**Table of density and mean nearest-neighbour distance: crystals of space group Pmn2_1**

For 10 crystals of space group Pmn2_1, the table shows density and mean nearest-neighbour distance. These are results of PBE calculations run in the unnamed code. Mean atomic mass is taken from the formula rather than calculated.

| crystal | density (g/cm³) | mean atomic mass (u) | mean nearest-neighbour distance (Å) |
|---|---|---|---|
| CuAgAs2S2 | 4.871 | 64.2 | 2.3255 |
| InCoAgSb | 8.223 | 100.8 | 2.6324 |
| WBiSb | 11.127 | 171.5 | 2.7394 |
| ZnSiP2 | 3.309 | 38.9 | 2.2530 |
| FeNiB2 | 7.149 | 34.0 | 1.9657 |
| AlCoAgSb | 7.610 | 78.9 | 2.5353 |
| AlCuS2 | 3.384 | 38.7 | 2.2392 |
| ZrHfCN | 9.888 | 73.9 | 2.2957 |
| GaCoAgSb | 8.465 | 89.6 | 2.5330 |
| CdGeAs2 | 5.211 | 83.7 | 2.4869 |

The tendency is for the mean nearest-neighbour distance to be larger in crystals whose mean atomic mass is higher. Not every pair follows the tendency. ZrHfCN has a higher mean atomic mass than CuAgAs2S2 (73.9 u and 64.2 u), but its mean nearest-neighbour distance is smaller (2.2957 Å and 2.3255 Å).